Calculated electron affinity and band gap for sheets that contain sulfur

This section reports calculated electron affinity and band gap for 8 sheets that contain sulfur. All values come from HSE06@PBE calculations carried out in GPAW. Structural relaxation was carried out separately, with PBEsol, before the present calculations were run.

```
crystal	electron affinity (eV)	band gap (eV)
ZrHfSeS3	4.853	1.69
Zr3Se4S2	4.745	1.46
Ga3Se2S	3.338	3.08
Zr2Hf2Se5S3	4.725	1.41
ZrPtSn2Se4S4	5.217	1.07
BiSb3Se2S4	4.878	1.26
Bi6Sb2Se11S	4.769	1.23
AlHSO	1.780	4.59
```

- In terms of electron affinity, ZrPtSn2Se4S4 (5.217 eV) and AlHSO (1.780 eV) mark the two ends of the range.
- Taken as a whole, the table suggests that a smaller electron affinity usually accompanies a larger band gap.
- One departure from the trend involves ZrHfSeS3 and Zr2Hf2Se5S3. The band gap is 1.69 eV for ZrHfSeS3 and 1.41 eV for Zr2Hf2Se5S3, whereas the electron affinity is 4.853 eV and 4.725 eV respectively, so the electron affinity of ZrHfSeS3 is larger despite its larger band gap.